### Band gap, lattice parameter b, lattice parameter c and density of crystals of space group P1

Using CP2K, I obtained the band gap, lattice parameter b, lattice parameter c and density of 6 crystals of space group P1 at the optB88-vdW level. These calculated values are listed in the table.

```
crystal      band gap (eV)  b (Å)   c (Å)  density (g/cm³)
Y2Al2GaInN6            2.3   5.96  5.9710             5.00
Mg3ZnSi4N8             3.6   5.29  6.4642             3.49
TaNbW2S8               0.0   6.54  6.5501             6.61
Ga5SbAsP3              0.5   6.99  7.0046             4.54
ZrHfBr3Cl5             2.9   6.46  7.5603             3.92
ZrHfBr7Cl              2.7   6.60  7.7845             4.54
```

The band gap ranges from 0.0 eV for TaNbW2S8 to 3.6 eV for Mg3ZnSi4N8. On the whole, the density falls as the band gap rises: where the band gap is larger, the density is mostly lower. I find a departure from this tendency in Y2Al2GaInN6 and Ga5SbAsP3. The band gap is 2.3 eV for Y2Al2GaInN6 and 0.5 eV for Ga5SbAsP3, so it is larger for Y2Al2GaInN6, yet the density of Y2Al2GaInN6, 5.00 g/cm³, is higher than the 4.54 g/cm³ of Ga5SbAsP3.